Listed here are 15 crystals that contain cobalt together with their volume per atom, formation energy, net spin moment per atom and density. The calculations used PBEsol as implemented in VASP 6.6.1.

| crystal | volume per atom (Å³) | formation energy (eV/atom) | net moment per atom (μB) | density (g/cm³) |
|---|---|---|---|---|
| Co6NiAg (P-6m2) | 11.194 | 0.1807 | 1.35 | 9.6 |
| Co2NiPt4Ir (P4/mmm) | 13.506 | 0.1220 | 0.53 | 17.7 |
| FeCoCu (P3m1) | 10.814 | 0.1172 | 1.18 | 9.1 |
| Mn3Co3Pd (R3) | 10.803 | 0.1052 | 0.34 | 9.8 |
| Mn3Co3Sn2 (P-4m2) | 13.340 | 0.0847 | 1.52 | 9.0 |
| Co8NiRu (P3m1) | 10.735 | 0.0591 | 1.27 | 9.8 |
| CoNi6 (C2/m) | 10.368 | -0.0037 | 0.77 | 9.4 |
| Co6NiPt (Pmm2) | 11.074 | -0.0052 | 1.35 | 11.4 |
| Fe5Co4Pd (P4/mmm) | 11.421 | -0.0106 | 2.09 | 9.0 |
| Fe2CoNi9 (Cmmm) | 10.545 | -0.0388 | 1.09 | 9.2 |
| La2MnCoPb2 (P-4m2) | 24.857 | -0.1776 | 0.75 | 9.0 |
| Li6CoAs2 (P-62m) | 14.341 | -0.2171 | 0.06 | 3.2 |
| TaAl3Co6Ni2 (Pmm2) | 11.573 | -0.2767 | 0.37 | 8.8 |
| Fe2CoSi (F-43m) | 10.589 | -0.4284 | 1.22 | 7.8 |
| MgCr4CoO8 (F-43m) | 10.254 | -1.9386 | 1.07 | 4.8 |

At the top of the range in net spin moment per atom stands Fe5Co4Pd with 2.09 μB. At the bottom stands Li6CoAs2 with 0.06 μB. In this table, formation energy and net spin moment per atom show no clear relation. Split by whether they contain iron, the crystals differ in mean net spin moment per atom: 1.40 μB for those 4, 0.85 μB for the others.